For 20 crystals that contain tungsten we computed the density and mean nearest-neighbour distance at the PBE level in SIESTA 5.4.2. The results are given in the following table.

| crystal | density (g/cm³) | mean nearest-neighbour distance (Å) |
|---|---|---|
| ZrHfW4 (F-43m) | 14.9 | 2.86 |
| Nb3W5 (Im-3m) | 14.8 | 2.80 |
| TiW4 (Fmmm) | 16.0 | 2.75 |
| IrW (Pmma) | 20.6 | 2.74 |
| VW4 (Fmmm) | 16.6 | 2.70 |
| Ta2WGe6 (C222) | 11.1 | 2.67 |
| V3W (Fm-3m) | 9.8 | 2.64 |
| TaWSi4 (Pmma) | 9.1 | 2.63 |
| TaW4Mo3 (Pm) | 15.1 | 2.62 |
| Ti3WSi4 (Pmmm) | 6.2 | 2.58 |
| Ti3WSi4 (Pm) | 6.2 | 2.48 |
| CoWSi (Pnma) | 11.8 | 2.36 |
| TiWMoC2 (R3m) | 9.9 | 2.13 |
| TiWC (R3m) | 10.6 | 2.11 |
| LiWO3 (cubic perovskite) | 6.7 | 2.11 |
| TaW3O8 (P2/m) | 10.4 | 2.00 |
| WMoO4 (P-42_1m) | 8.4 | 2.00 |
| VWC2 (P3m1) | 8.8 | 1.97 |
| IrRu2WO8 (P2/m) | 8.9 | 1.96 |
| V2RuWO10 (Pmn2_1) | 4.1 | 1.77 |

Of all the crystals listed, IrW has the highest density at 20.6 g/cm³, while V2RuWO10 has the lowest at 4.1 g/cm³. The mean nearest-neighbour distance and the density mostly move together here. A crystal with a larger mean nearest-neighbour distance usually also has a higher density. One exception is Ti3WSi4 (Pmmm) compared with TaW3O8: Ti3WSi4 (Pmmm) has the larger mean nearest-neighbour distance of the two (2.58 Å against 2.00 Å), yet its density is lower (6.2 g/cm³ against 10.4 g/cm³). A good pair to compare is TaW4Mo3 and Ti3WSi4 (Pmmm). Their mean nearest-neighbour distances are close, at 2.62 Å and 2.58 Å, while their densities are well apart, at 15.1 g/cm³ and 6.2 g/cm³. The mean density is 7.7 g/cm³ for the group of 5 crystals that contain oxygen, against 12.1 g/cm³ outside that group.